The table below lists the surface energy and density of states near the Fermi level of 8 films that contain silicon, all calculated with PBEsol in ABINIT 10.8.3.

```
crystal         crystal structure    film  surface energy (J/m²)  DOS within 0.2 eV of the Fermi level (states/eV per atom)
PtSi(100)                    Pnma  14.0 Å                   1.76                                                       0.30
CaSi2(11-20)                 R-3m   7.7 Å                   1.00                                                       0.31
SiC(10-10)              NiAs type  12.4 Å                   3.32                                                       0.35
WSiGe(110)                   I4mm  11.5 Å                   2.24                                                       0.62
TiWSi4(110)                  F222   6.1 Å                   2.67                                                       0.63
Ba3Al2Si2(010)               Immm  10.0 Å                   0.75                                                       0.70
ZrSi(010)                    Cmcm  14.8 Å                   2.24                                                       0.71
Ti2SiC(100)                  Imm2   5.9 Å                   2.27                                                       0.95
```

- In this table, the density of states near the Fermi level does not rise or fall in any consistent way with the surface energy.
- The density of states near the Fermi level spans the range from 0.30 states/eV per atom for PtSi(100) to 0.95 states/eV per atom for Ti2SiC(100).
- Although WSiGe(110) and Ti2SiC(100) barely differ in surface energy (2.24 J/m² and 2.27 J/m²), their density of states near the Fermi level is clearly different (0.62 states/eV per atom and 0.95 states/eV per atom).